## Mean nearest-neighbour distance, band gap and density across crystals of space group P3_221, as calculated

The mean nearest-neighbour distance, band gap and density shown for these 7 crystals of space group P3_221 are calculated values, obtained with r2SCAN in VASP.

```
crystal,mean nearest-neighbour distance (Å),band gap (eV),density (g/cm³)
HgTe,2.72,0.895,8.32
HgSe,2.52,1.260,8.34
HgS,2.38,1.872,7.60
SiSe2,2.30,2.031,4.01
HfO2,1.94,4.970,4.79
TiO2,1.81,3.875,2.24
CO2,1.39,6.901,3.40
```

CO2 has the smallest mean nearest-neighbour distance in the set, 1.39 Å, while that of HgTe is the largest, at 2.72 Å. Where the mean nearest-neighbour distance is larger, the band gap is usually smaller. The rule does not hold for every pair. HfO2 has a larger mean nearest-neighbour distance than TiO2 (1.94 Å against 1.81 Å), yet a larger band gap (4.970 eV against 3.875 eV). Replacing one element, step by step, by the one below it in the same group raises the mean nearest-neighbour distance throughout: HgS 2.38 Å, HgSe 2.52 Å, HgTe 2.72 Å.